The table below lists the band gap, interlayer binding energy and layer spacing of 17 sheets that contain selenium, all calculated with PBE+D3(BJ) in VASP 6.6.1.

\begin{tabular}{lrrrr}
\hline
crystal & form & band gap (eV) & binding energy of the two layers (J/m²) & layer spacing (Å) \\
\hline
Pt2TeSe & turned 180°, Se over Pt & 0.000 & 0.83 & 6.681 \\
NbSe2 & turned 180°, Se over a hollow & 0.000 & 0.60 & 6.129 \\
MoTeSe & parallel, Te over Mo & 0.711 & 0.55 & 6.638 \\
Pt3Te2Se4 & parallel, Se over Pt & 0.000 & 0.55 & 15.291 \\
TiSeS & turned 180°, Se over Se & 0.000 & 0.48 & 5.895 \\
GaSbTeSe2 & turned 180°, Se over Se & 0.000 & 0.44 & 9.531 \\
HfTeSe & turned 180°, Te over Hf & 0.000 & 0.39 & 6.519 \\
Bi2Se3 & parallel, Se over a deeper Se & 0.499 & 0.39 & 9.530 \\
WTeSe & turned 180°, Te over Se & 0.826 & 0.39 & 7.273 \\
HfSe2 & parallel, Se over Hf & 0.367 & 0.36 & 6.271 \\
SiSeS & parallel, Se over Se & 0.443 & 0.35 & 5.899 \\
MoSeS & parallel, S over Se & 1.026 & 0.35 & 6.824 \\
Ga2TeSe & parallel, Te over Ga & 0.906 & 0.30 & 8.139 \\
GaInSe2 & turned 180°, Se over In & 1.044 & 0.29 & 8.220 \\
Sc2CdSe4 & parallel, Se over a deeper Se & 1.286 & 0.28 & 13.060 \\
Sb2Te2Se & turned 180°, Se over Te & 0.353 & 0.24 & 10.908 \\
Ga2SeS & turned 180°, Se over S & 1.837 & 0.20 & 8.467 \\
\hline
\end{tabular}

On the whole, a larger band gap goes along with a lower interlayer binding energy in this set. This does not hold for WTeSe and Sb2Te2Se: the band gap of WTeSe is larger (0.826 eV compared with 0.353 eV), but its interlayer binding energy is higher, 0.39 J/m² against 0.24 J/m². Averaged over the 4 entries that contain gallium, the band gap is 0.947 eV, while the remaining crystals average 0.424 eV.